Band gaps calculated for crystals of space group P3m1 that contain sulfur

We calculated the band gaps of 9 crystals of space group P3m1 that contain sulfur with LDA (VWN) in FLEUR MaX-R8.1. The table gives the values. All structures used here had first been relaxed with PBEsol. Unlike the other columns, the mean atomic mass did not come from the calculations. It followed directly from the formula.

| crystal | mean atomic mass (u) | band gap (eV) |
|---|---|---|
| MgZn2S3 | 41.9 | 2.1 |
| CdHgS2 | 94.3 | 0.0 |
| CdSnTeS | 97.7 | 0.4 |
| MgZn3S4 | 43.6 | 2.1 |
| Cd2HgS3 | 86.9 | 0.2 |
| HgPtS2 | 114.9 | 0.7 |
| MnMoSeS | 65.5 | 0.0 |
| Mg6SeS5 | 32.1 | 2.5 |
| MgZn2Cd3S6 | 57.1 | 1.2 |

The 4 crystals that contain magnesium had a mean band gap of 2.0 eV, against 0.3 eV for the remaining crystals. A larger band gap tended to go with a lower mean atomic mass in this set. The tendency did not hold for HgPtS2 and MnMoSeS. Although the band gap of HgPtS2 was larger (0.7 eV, compared with 0.0 eV), its mean atomic mass came out higher (114.9 u, compared with 65.5 u). We expected the LDA (VWN) band gaps to fall short of measured values, as they usually do.